Computed minimum optical phonon frequency, formation energy and maximum zone-centre phonon frequency without LO shift for crystals that contain gallium

I've put the minimum optical phonon frequency, formation energy and maximum zone-centre phonon frequency without LO shift of 10 crystals that contain gallium into the table below. The figures come from PBE calculations run in VASP. Unlike the other values, the mean atomic mass does not depend on the calculations, only on the formula.

| crystal | structure | min. optical phonon at Γ (cm⁻¹) | formation energy (eV/atom) | mean atomic mass (u) | max. phonon at Γ, no LO shift (cm⁻¹) |
|---|---|---|---|---|---|
| YAlGaN3 | Cm | 133 | -1.10 | 38 | 696 |
| GaInO3 | R32 | 123 | -1.65 | 47 | 598 |
| Ga5InAs3P3 | P3m1 | 39 | -0.34 | 65 | 360 |
| Li3GaIn | R3m | 107 | -0.31 | 41 | 358 |
| LiGa2Pd | Heusler | 133 | -0.52 | 63 | 332 |
| AlGa3Sb2As2 | P3m1 | 38 | -0.23 | 79 | 315 |
| GaIn2SbP2 | P3m1 | 35 | -0.13 | 81 | 310 |
| Ga3Sb2P | I-4m2 | 50 | -0.18 | 81 | 304 |
| AlGaIn2Sb4 | Cm | 35 | -0.12 | 102 | 294 |
| Ga2Au | P4/mmm | 58 | -0.12 | 112 | 223 |

The table suggests that the maximum zone-centre phonon frequency without LO shift tends to be lower in crystals whose formation energy is higher, at least as a rule. The trend breaks down for YAlGaN3 and GaInO3. Although YAlGaN3 has the higher formation energy of the two (-1.10 eV/atom and -1.65 eV/atom), its maximum zone-centre phonon frequency without LO shift is higher than that of GaInO3 (696 cm⁻¹ and 598 cm⁻¹). If you take the 4 crystals that contain antimony, their mean formation energy comes to -0.17 eV/atom, against -0.67 eV/atom for the remainder.